**Computed band gaps for crystals of space group P4mm**

Calculation setup: PBEsol, code VASP. The table gives band gaps for 10 crystals of space group P4mm. The input structures are r2SCAN-relaxed. Mean atomic mass is fixed by composition and is listed for reference, not as a result.

| crystal | band gap (eV) | mean atomic mass (u) |
|---|---|---|
| CaZrO3 | 3.363 | 35.86 |
| SrZrO3 | 3.282 | 45.37 |
| PbZrO3 | 2.119 | 69.28 |
| Ba3HfTi2O9 | 1.765 | 55.35 |
| ZrSnO3 | 1.260 | 51.59 |
| Mg3Pb3Se4S2 | 0.948 | 89.54 |
| Hg3Pb3Se4S2 | 0.000 | 133.61 |
| Sr2NbPbO6 | 0.000 | 57.13 |
| Be3Pb3Se4S2 | 0.000 | 85.72 |
| Zn3Pb3Se4S2 | 0.000 | 99.81 |

Crystals with a higher mean atomic mass tend to have a smaller band gap, though not without exceptions. Mg3Pb3Se4S2 and Sr2NbPbO6 do not fit the tendency. The mean atomic mass of Mg3Pb3Se4S2 is higher (89.54 u against 57.13 u), while its band gap is larger (0.948 eV against 0.000 eV).

A further exception is PbZrO3 against ZrSnO3. PbZrO3 has 69.28 u for mean atomic mass and ZrSnO3 has 51.59 u, so PbZrO3 has the higher mean atomic mass, while the band gap of PbZrO3 (2.119 eV) is larger than that of ZrSnO3 (1.260 eV). Splitting the table, the 4 crystals that contain zirconium average 2.506 eV in band gap, against 0.452 eV for all others.

PBEsol tends to give band gaps below the measured values.